# Results for crystals of space group Pm-3m: mean nearest-neighbour distance, density and elastic constant C44

The following 11 crystals of space group Pm-3m are shown with mean nearest-neighbour distance, density and elastic constant C44. The calculations used CHGNet 0.3.0 and were run in the chgnet package. The mean atomic mass is fixed by the formula. It is not an output of the calculations.

| crystal | mean nearest-neighbour distance (Å) | mean atomic mass (u) | density (g/cm³) | C44 (GPa) |
|---|---|---|---|---|
| S | 2.56 | 32 | 3.16 | 12 |
| Mg3ZnO4 | 2.14 | 25 | 4.29 | 80 |
| Sr3BiP | 3.12 | 101 | 4.36 | 3 |
| Sr3BiAs | 3.15 | 109 | 4.59 | 4 |
| Ca3PbO | 2.65 | 69 | 4.87 | 21 |
| Se | 2.79 | 79 | 6.01 | 5 |
| Ba3PbO | 3.01 | 127 | 6.17 | 7 |
| Te | 3.19 | 128 | 6.51 | 2 |
| LaRh3B | 2.32 | 92 | 9.64 | 11 |
| NdRh3B | 2.31 | 93 | 9.93 | 15 |
| HfRh3B | 2.23 | 100 | 11.76 | 29 |

At 80 GPa, the elastic constant C44 of Mg3ZnO4 is the highest here. The elastic constant C44 of Te, 2 GPa, is the lowest. The elastic constant C44 and the mean nearest-neighbour distance tend to run opposite. A higher elastic constant C44 usually comes with a smaller mean nearest-neighbour distance.

An exception is Ca3PbO. It has a higher elastic constant C44 than LaRh3B (21 GPa and 11 GPa), yet a larger mean nearest-neighbour distance (2.65 Å and 2.32 Å). Averaged over the 3 crystals that contain oxygen, the elastic constant C44 is 36 GPa. For the others it is 10 GPa.